**Results for films that contain silver: electron affinity and surface energy**

This entry records the electron affinity and surface energy of 6 films that contain silver. The values came from PBEsol calculations run in Quantum ESPRESSO 7.5.

```
crystal,crystal structure,film,electron affinity (eV),surface energy (J/m²)
Ag2IBr(11-20),R3m,8.9 Å,4.192,0.07
KAgO2(010),P2_1/c,3.7 Å,2.594,0.13
AgInTe2(11-20),P3m1,9.1 Å,4.287,0.19
InAgO2(11-20),R-3m,4.9 Å,4.481,0.98
RhAgO2(10-10),P6_3/mmc,10.6 Å,4.681,1.15
LiCo2AgO4(010),C2/m,5.7 Å,4.323,1.43
```

The surface energy ranged from 0.07 J/m² for Ag2IBr(11-20) up to 1.43 J/m² for LiCo2AgO4(010). In most cases, a crystal with a higher surface energy also showed a larger electron affinity. KAgO2(010) and Ag2IBr(11-20) were one exception. Although KAgO2(010) had the higher surface energy (0.13 J/m², against 0.07 J/m² for Ag2IBr(11-20)), its electron affinity of 2.594 eV was smaller than the 4.192 eV of Ag2IBr(11-20).